# Calculated defect formation energy and maximum shift of a host atom of point defects in crystals that contain iridium

Using MACE-MPA-0 in MACE 0.3.16, we obtain the defect formation energy and maximum shift of a host atom of 15 point defects in crystals that contain iridium. The table below lists the results.

| crystal | crystal structure | defect | defect formation energy (eV) | max. shift of a host atom (Å) |
|---|---|---|---|---|
| IrRu | WC type | Ru vacancy, cell of 35 atoms | 2.024 | 0.031 |
| RhIrO4 | Cmmm | O vacancy (next to 1 Ir and 2 Rh), cell of 23 atoms | 3.435 | 0.036 |
| Co2Ir | CdI2 type | H interstitial, cell of 28 atoms | -0.170 | 0.039 |
| Ir | hcp | Ir vacancy, cell of 35 atoms | 1.443 | 0.041 |
| IrSnO4 | I4_1md | Sn-on-Ir antisite, cell of 24 atoms | -2.679 | 0.053 |
| FeCuIr4Se8 | F-43m | Fe-on-Ir antisite, cell of 28 atoms | 0.154 | 0.076 |
| HfIr3 | Cu3Au type | Ir vacancy, cell of 31 atoms | 1.691 | 0.081 |
| Al3Rh2Ir | Cmmm | Rh-on-Al antisite (next to 2 Ir and 6 Rh), cell of 24 atoms | 2.881 | 0.087 |
| PtIr | R-3m | Ir vacancy, cell of 31 atoms | 1.360 | 0.094 |
| IrMo | WC type | N interstitial, cell of 37 atoms | 1.130 | 0.102 |
| NiPd2IrGe2 | P-4m2 | Pd vacancy, cell of 23 atoms | 1.054 | 0.144 |
| Rh3IrO8 | C2/m | Rh vacancy (site 2 of 2), cell of 23 atoms | 4.148 | 0.191 |
| NiIrAs | P4/nmm | Ir-on-As antisite, cell of 24 atoms | 1.682 | 0.225 |
| TiIrSi2 | P2_1/m | Ir-on-Si antisite (6-fold site), cell of 32 atoms | 0.366 | 0.520 |
| Ni7IrSi6Ge2 | Pm | Si interstitial, cell of 33 atoms | 2.545 | 1.889 |

We find no clear connection between the maximum shift of a host atom and the defect formation energy of these crystals. The maximum shift of a host atom is largest for the Si interstitial in Ni7IrSi6Ge2, at 1.889 Å, and smallest for the Ru vacancy in IrRu, at 0.031 Å.

The energies given are for neutral defects whose atoms are exchanged with the pure elements.